**Minimum direct gap, density and volume per atom computed for crystals of three elements**

What follows are calculated minimum direct gap, density and volume per atom for 16 crystals of three elements. I did the calculations in SIESTA at the LDA level. The mean atomic mass I list is simply worked out from the formula of each crystal.

```
crystal            minimum direct gap (eV)  mean atomic mass (u)  density (g/cm³)  volume per atom (Å³)
ZnCO3 (R-3c)                          4.79                 25.08             4.68                   8.9
HfSiO4 (I4_1/amd)                     5.73                 45.10             7.19                  10.4
NaNbO3 (Amm2)                         2.69                 32.78             4.50                  12.1
ScIn3O6 (R3)                          2.27                 48.54             6.57                  12.3
SiGeN2 (R3m)                          2.14                 32.18             4.14                  12.9
ZrSnO4 (P-3m1)                        2.10                 45.66             5.79                  13.1
SiPbC2 (R3m)                          1.25                 64.83             7.73                  13.9
SrCaO2 (Pnma)                         3.12                 39.92             4.43                  15.0
Ga4B3P7 (Cm)                          0.58                 37.72             3.95                  15.9
Li4PCl (R-3m)                         0.58                 15.70             1.52                  17.1
GaAlP2 (P-4m2)                        1.54                 39.66             3.29                  20.0
W2TeSe3 (P3m1)                        1.19                122.03             9.72                  20.8
Zn4TeS3 (Cm)                          0.99                 60.66             4.78                  21.1
WTeSe (R3m)                           1.44                130.14             9.83                  22.0
Be2SbI (P3m1)                         0.76                 66.67             4.69                  23.6
BaLiAs (P-6m2)                        0.56                 73.06             4.75                  25.6
```

Where the minimum direct gap is larger, the volume per atom is mostly smaller. I'd point out WTeSe and Ga4B3P7 as a counterexample. WTeSe has a minimum direct gap of 1.44 eV and Ga4B3P7 one of 0.58 eV, while their volumes per atom are 22.0 Å³ and 15.9 Å³, so the volume per atom of WTeSe is larger. For the 6 crystals that contain oxygen I get a mean volume per atom of 12.0 Å³, against 19.3 Å³ for all the others.